**Electron affinity and band gap of single layers that contain selenium**

The table lists the electron affinity and band gap of 9 single layers that contain selenium, calculated with r2SCAN+D3(BJ) in VASP 6.6.1.

```
crystal,electron affinity (eV),band gap (eV)
Hf4TiSe10,5.3,0.442
ZrTi2Sn2Se10,5.4,0.460
GeSnSe4,5.6,0.497
HfSn2Se5S,5.5,0.736
HfSe2,4.9,0.991
Ga2In4TeSe5,4.2,1.522
ScSiSe3,4.9,1.638
In2Se3,4.0,1.685
In6Se5S,4.2,2.066
```

A larger electron affinity mostly goes with a smaller band gap in this table. The tendency does not hold for GeSnSe4 and Hf4TiSe10: GeSnSe4 has the larger electron affinity, 5.6 eV against 5.3 eV, but a larger band gap, 0.497 eV against 0.442 eV. Of all the crystals listed, In6Se5S has the largest band gap (2.066 eV) and Hf4TiSe10 the smallest (0.442 eV). A mean band gap of 1.758 eV is found for the 3 crystals that contain indium, and one of 0.794 eV for the others.